**Band gaps across a set of crystals that contain potassium**

In this section we turn to 10 crystals that contain potassium, whose band gaps were calculated with LDA using Elk 10.4.9 and are set out in the table below. Before these calculations were made, the structures had been relaxed with a different method, r2SCAN. The mean atomic mass is listed alongside the calculated values, although it follows simply from the composition given by the formula.

| crystal | structure | band gap (eV) | mean atomic mass (u) |
|---|---|---|---|
| KZnBi | P4/nmm | 0.0 | 104.5 |
| KCdI3 | cubic perovskite | 0.0 | 106.4 |
| CsK2Bi | Heusler | 0.3 | 105.0 |
| KTaS3 | R3m | 0.5 | 63.2 |
| CsK2Sb | Heusler | 0.8 | 83.2 |
| K4ZnP2 | R-3m | 0.8 | 40.5 |
| CsK2P | Heusler | 1.0 | 60.5 |
| K2Na2I2O | I4/mmm | 1.3 | 56.3 |
| K2Te | antifluorite | 1.9 | 68.6 |
| KTaO3 | cubic perovskite | 2.1 | 53.6 |

Comparing the band gap with the mean atomic mass, one finds that a larger band gap goes with a lower mean atomic mass in most of the table. The tendency does not hold everywhere. Compared with K4ZnP2, K2Te has the larger band gap (1.9 eV against 0.8 eV) but a mean atomic mass that is higher, 68.6 u against 40.5 u.